### Table of formation energy and band gap for crystals that contain cadmium

Here are 9 crystals that contain cadmium. The formation energy and band gap in each row come from r2SCAN calculations run in GPAW. A calculation of this kind does not settle whether each crystal can be made. Several may exist only on paper.

| crystal | formation energy (eV/atom) | band gap (eV) |
|---|---|---|
| TaCd2SbAs4 (Pmm2) | -0.0287 | 0.0 |
| CdSn2Pb3S6 (Cmmm) | -0.5860 | 0.0 |
| CdBiS2I (C2/m) | -0.6494 | 1.9 |
| BaSrCd4As4 (P-3m1) | -0.7876 | 0.6 |
| Zn4CdSeS4 (Cm) | -0.9302 | 2.1 |
| Mg3CdTe2Se2 (Pmmm) | -0.9885 | 0.6 |
| ZnCdO2 (Cmmm) | -1.3526 | 0.4 |
| ZnCdSiGeO6 (Pc) | -1.8495 | 2.9 |
| YNbCd2O6 (Cc) | -2.4286 | 3.1 |

Split the table: 3 crystals contain oxygen. Their mean band gap is 2.1 eV, against 0.9 eV for the rest. Crystals with a higher formation energy mostly have a smaller band gap. ZnCdO2 and CdBiS2I are one counterexample. The formation energy of CdBiS2I (-0.6494 eV/atom) is higher than that of ZnCdO2 (-1.3526 eV/atom), but the band gap of CdBiS2I (1.9 eV) is larger than that of ZnCdO2 (0.4 eV).